The table below lists the electron affinity and minimum direct gap of 12 films that contain sulfur, which I calculated with PBEsol in Quantum ESPRESSO.

| crystal | crystal structure | film | electron affinity (eV) | minimum direct gap (eV) |
|---|---|---|---|---|
| BaZnSO(100) | Cmcm | 3.9 Å | 2.210 | 2.645 |
| BaS2(001) | Cmcm | 12.0 Å | 3.037 | 1.616 |
| ZnPbS2(11-20) | R3m | 3.9 Å | 3.377 | 1.933 |
| CdPb3S4(11-20) | R-3m | 8.2 Å | 3.392 | 1.520 |
| CdPbSeS(11-20) | R3m | 8.0 Å | 3.429 | 1.883 |
| Be3HgSe2S2(11-20) | R3m | 3.6 Å | 3.606 | 2.627 |
| Cd5Te4S(11-20) | R3m | 6.8 Å | 3.882 | 1.477 |
| CsTlP2S6(100) | Imm2 | 10.6 Å | 4.108 | 1.643 |
| Pb2SeS(11-20) | P3m1 | 6.3 Å | 4.185 | 0.585 |
| CdHg2S3(11-20) | P3m1 | 8.3 Å | 4.719 | 0.946 |
| Hg5SeS4(100) | I-4m2 | 8.4 Å | 4.827 | 0.613 |
| PdPtS2(110) | Pmm2 | 15.1 Å | 5.295 | 0.192 |

In terms of electron affinity, PdPtS2(110) was at the top with 5.295 eV and BaZnSO(100) at the bottom with 2.210 eV. The minimum direct gap and the electron affinity tended to move in opposite directions: where the minimum direct gap was larger, the electron affinity was mostly smaller. One exception was Be3HgSe2S2(11-20): its minimum direct gap was larger than that of BaS2(001) (2.627 eV against 1.616 eV), yet its electron affinity was larger (3.606 eV against 3.037 eV). BaZnSO(100) and Be3HgSe2S2(11-20) had nearly the same minimum direct gap (2.645 eV and 2.627 eV) but clearly different electron affinity: 2.210 eV against 3.606 eV.